For this exercise, 6 crystals that contain zinc were calculated with revPBE+D3(BJ) in SIESTA, and the table gives their shear modulus and Poisson's ratio.

```
crystal,structure,shear modulus (GPa),Poisson's ratio
ZnSiN2,R3m,93.0,0.29
ZnSiN2,P3m1,86.7,0.29
ZnGeN2,P3m1,63.6,0.30
ZnSnN2,P3m1,49.5,0.33
Zn3Se2S,I-4m2,25.9,0.33
ZnCd2Te2Se,P3m1,11.9,0.39
```

On the whole, the Poisson's ratio decreases as the shear modulus increases. Going down the group, the Poisson's ratio rises at each step: ZnSiN2 (P3m1) 0.29, ZnGeN2 0.30, ZnSnN2 0.33.